Below are calculated density, longitudinal speed of sound, transverse speed of sound and volume per atom for 15 crystals that contain magnesium. The values come from PBEsol calculations run in Quantum ESPRESSO 7.5.

```
crystal	density (g/cm³)	longitudinal speed of sound (km/s)	transverse speed of sound (km/s)	volume per atom (Å³)
Mg3SeS2 (I-4m2)	2.525	5.5	2.591	23.7
Mg3GaP (Pm-3m)	2.542	5.3	2.829	22.7
CaMgGe (half-Heusler)	3.013	5.3	3.194	25.2
Mg3TiB8 (P6/mmm)	3.145	11.0	6.923	9.1
Mg2TiSiO6 (R3)	3.873	9.1	5.113	9.5
MgScSe2I (I-4m2)	4.072	3.8	1.671	28.9
MgSe (NiAs type)	4.223	5.1	2.889	20.3
MgZnAl2Ga2O8 (Imm2)	4.898	7.9	4.261	10.0
MgHgS2 (R3m)	5.011	4.0	1.803	23.9
MgZnO2 (P4/nmm)	5.292	7.5	4.213	9.5
MgTiIn2N4 (P-6m2)	5.659	6.2	2.988	13.1
MgCdGe2O6 (R3)	5.951	6.7	3.528	10.5
MgCdO2 (Pmmn)	6.206	6.3	3.370	11.3
MgHg2Te3 (P3m1)	6.521	2.9	1.380	34.3
MgHg2Te3 (I-4m2)	6.524	2.9	1.388	34.3
```

A higher longitudinal speed of sound mostly goes with a higher transverse speed of sound. Mg3SeS2 and MgSe do not follow this: Mg3SeS2 has the higher longitudinal speed of sound (5.5 km/s against 5.1 km/s), but its transverse speed of sound is lower (2.591 km/s against 2.889 km/s).

These calculations do not show whether all of these crystals can be made. Some exist only on paper.